### Calculated elastic constant C11, mean nearest-neighbour distance, elastic constant C44 and elastic constant C12 of crystals that contain indium

What follows is a table of elastic constant C11, mean nearest-neighbour distance, elastic constant C44 and elastic constant C12 for 12 crystals that contain indium, computed with MACE at the MACE-MPA-0 level.

| crystal | structure | C11 (GPa) | mean nearest-neighbour distance (Å) | C44 (GPa) | C12 (GPa) |
|---|---|---|---|---|---|
| TmInAg2 | Heusler | 94 | 3.0089 | 45 | 68.16 |
| InSb | zinc blende | 52 | 2.8628 | 25 | 34.06 |
| InPt2Ir | P4/mmm | 274 | 2.8384 | 96 | 178.67 |
| InCuAgPd | F-43m | 103 | 2.7842 | 54 | 107.49 |
| LaInTeO | R3m | 101 | 2.6711 | 14 | 59.12 |
| AlIn5Ni3 | P3m1 | 117 | 2.6195 | 35 | 51.51 |
| AlGa4In3As8 | R3m | 97 | 2.5187 | 22 | 39.17 |
| Al2Ga3InP6 | P3m1 | 142 | 2.3946 | 35 | 55.52 |
| AlIn3N4 | R-3m | 325 | 2.2587 | 100 | 143.66 |
| ScGa3In2N6 | P31m | 181 | 2.0072 | 43 | 69.71 |
| Al5InAsN5 | P3m1 | 216 | 1.9441 | 37 | 85.75 |
| In5BN6 | R3 | 192 | 1.9244 | 50 | 86.74 |

The elastic constant C12 ranges from 34.06 GPa for InSb up to 178.67 GPa for InPt2Ir. As a rule, though not without exceptions, the crystals whose elastic constant C44 is higher are also those whose elastic constant C12 is higher. Set against Al5InAsN5, TmInAg2 breaks the pattern: with 45 GPa its elastic constant C44 is higher than the 37 GPa of Al5InAsN5, but with 68.16 GPa its elastic constant C12 is lower than the 85.75 GPa of Al5InAsN5.